All minimum optical phonon frequency and volume per atom values for the 16 crystals that contain oxygen below were calculated in VASP 6.6.1 at the PBEsol level.

| crystal | min. optical phonon at Γ (cm⁻¹) | volume per atom (Å³) |
|---|---|---|
| ZnTeO4 (F-43m) | -118 | 26.28 |
| BiAsO4 (I-4) | 49 | 23.68 |
| Y2BiO2 (I4/mmm) | 63 | 19.63 |
| SrSnCO (P3m1) | 83 | 18.64 |
| CaSeO4 (F-43m) | -248 | 16.82 |
| CdSn3O4 (Pm-3m) | -320 | 15.23 |
| Ba2NbFeO6 (P4/mmm) | 101 | 13.18 |
| HfTiSn2O6 (I4mm) | -80 | 13.12 |
| ZnSiO3 (Amm2) | 75 | 13.06 |
| BaNaNb2O6 (P4/mmm) | 61 | 12.91 |
| SiGeN2O (Cc) | 164 | 12.89 |
| NbO (Pm-3m) | 165 | 12.25 |
| MoO2 (rutile) | 146 | 11.25 |
| GeSnO4 (P-42_1m) | 119 | 10.78 |
| HfZn2GeO6 (R3) | 80 | 10.48 |
| LiO (P-6m2) | 224 | 8.20 |

In general, a larger volume per atom goes along with a lower minimum optical phonon frequency in this set. This is not without exceptions. BiAsO4, whose volume per atom of 23.68 Å³ is larger than that of CdSn3O4 (15.23 Å³), has a minimum optical phonon frequency of 49 cm⁻¹, which is higher than the -320 cm⁻¹ of CdSn3O4. Of all the crystals in the table, ZnTeO4 shows the largest volume per atom (26.28 Å³) and LiO the smallest (8.20 Å³). As is customary, imaginary phonon frequencies appear in the table as negative numbers, and each of them signals that the structure cannot be stable as it stands. Some of the crystals considered here exist only on paper, and calculations of this kind cannot tell whether all of them can be made.